Below are 10 crystals that contain tin. For each, the table gives Debye temperature, density and Young's modulus as calculated with AM05 in SIESTA.

```
crystal,elastic Debye temperature (K),density (g/cm³),Young's modulus (GPa)
Ba3SnO (Pm-3m),231,5.66,68.7
CaSnO3 (R-3),463,5.02,144.8
SnClF (P4/nmm),253,4.92,54.4
Mg2Sn (antifluorite),321,3.58,72.7
Sn5Te4S (I4/mmm),228,6.22,72.0
LiAlSn (half-Heusler),351,3.84,82.8
MgSn2Bi2 (R-3m),168,7.56,48.8
Ba6GeSnO2 (Fm-3m),233,5.54,67.5
TiSnO3 (P4mm),373,5.42,97.3
GeSn2S3 (P-3m1),321,4.97,93.4
```

A higher Young's modulus mostly goes with a higher Debye temperature in this table. Compare Sn5Te4S with SnClF. Sn5Te4S has the higher Young's modulus (72.0 GPa against 54.4 GPa), but its Debye temperature is lower (228 K against 253 K). Young's modulus ranges from 48.8 GPa for MgSn2Bi2 to 144.8 GPa for CaSnO3.